**Crystals of space group Cm: volume per atom, bulk modulus and transverse speed of sound**

This report covers 8 crystals of space group Cm. Their volume per atom, bulk modulus and transverse speed of sound were obtained from PBEsol calculations carried out with VASP. Whether a given crystal can be made is outside what these calculations reveal, and a few of those listed exist only on paper.

```
crystal	volume per atom (Å³)	bulk modulus (GPa)	transverse speed of sound (km/s)
YSc4InN6	11.95	196	4.928
ScAl2GaN4	11.61	179	4.434
Al4GaAsP4	20.86	83	3.897
B6Sb5As	17.16	111	3.879
AlGa2As2P	21.87	75	3.184
Mg6BiSb3	26.23	44	2.020
RbPTeH2O3	17.35	20	1.912
Mg3CdTe4	33.62	38	1.643
```

Most crystals with a larger volume per atom show a lower transverse speed of sound, but this holds as a tendency rather than a rule. The tendency does not hold for AlGa2As2P and RbPTeH2O3. The volume per atom of AlGa2As2P is larger, 21.87 Å³ compared with 17.35 Å³, but its transverse speed of sound, 3.184 km/s, is higher than that of RbPTeH2O3, 1.912 km/s.

Among these crystals, ScAl2GaN4 has the smallest volume per atom, 11.61 Å³, while Mg3CdTe4 has the largest volume per atom, 33.62 Å³. The volume per atom of B6Sb5As (17.16 Å³) is very close to that of RbPTeH2O3 (17.35 Å³), while the transverse speed of sound is clearly different: 3.879 km/s for B6Sb5As and 1.912 km/s for RbPTeH2O3.